For 8 crystals of space group Cmc2_1, band gaps were computed at the PBE+D3 level using GPAW and are summarized in the table. Input structures were relaxed with PBEsol in a separate step. Mean atomic masses are derived from the formulae and do not result from the calculations.

| crystal | band gap (eV) | mean atomic mass (u) |
|---|---|---|
| Si2N2O | 5.07 | 20.0 |
| Si3N2O3 | 3.17 | 20.0 |
| Al3PN2 | 2.49 | 23.3 |
| Al3As2P | 1.79 | 43.6 |
| Ge3N2O3 | 1.37 | 36.7 |
| Al3Sb2P | 1.32 | 59.2 |
| Ga3AsP2 | 1.22 | 57.7 |
| In3AsP2 | 0.41 | 80.2 |

The data show a general trend of mean atomic mass falling with increasing band gap. Compared with Ge3N2O3, Al3As2P has a larger band gap (1.79 eV against 1.37 eV), while its mean atomic mass is higher (43.6 u against 36.7 u).